A look at heat capacity at 300 K and mean nearest-neighbour distance in crystals that contain aluminium

The table below lists the heat capacity at 300 K and mean nearest-neighbour distance of 13 crystals that contain aluminium, all calculated with PET-OMAD-S in UPET 0.3.1.

| crystal | structure | isobaric heat capacity at 300 K (J/(K·mol of atoms)) | mean nearest-neighbour distance (Å) |
|---|---|---|---|
| ZnAl2Te4 | I-4 | 23.6 | 2.6362 |
| LiAlTe2 | I-42d | 22.9 | 2.6506 |
| AlCo | CsCl type | 21.7 | 2.4440 |
| LiAlSn | half-Heusler | 23.1 | 2.7609 |
| LiAlSi | half-Heusler | 21.3 | 2.5541 |
| Li2AlPd | F-43m | 22.0 | 2.6130 |
| AlB2 | P6/mmm | 16.3 | 1.9457 |
| Al3Cu | P4/mmm | 23.6 | 2.6422 |
| AlCuPt | Imm2 | 23.9 | 2.6049 |
| HfAl3 | I4/mmm | 23.0 | 2.7688 |
| Al3Co | P4/mmm | 22.8 | 2.5213 |
| AlInO3 | P6_3/mmc | 18.4 | 1.9415 |
| ScAl | CsCl type | 23.0 | 2.8961 |

A higher heat capacity at 300 K mostly comes with a larger mean nearest-neighbour distance. Compare AlCuPt with HfAl3. AlCuPt has a higher heat capacity at 300 K, 23.9 J/(K·mol of atoms) against 23.0 J/(K·mol of atoms), and still its mean nearest-neighbour distance, at 2.6049 Å, is smaller than that of HfAl3, at 2.7688 Å. No crystal in the table exceeds the mean nearest-neighbour distance of ScAl, at 2.8961 Å, and none falls below that of AlInO3, at 1.9415 Å.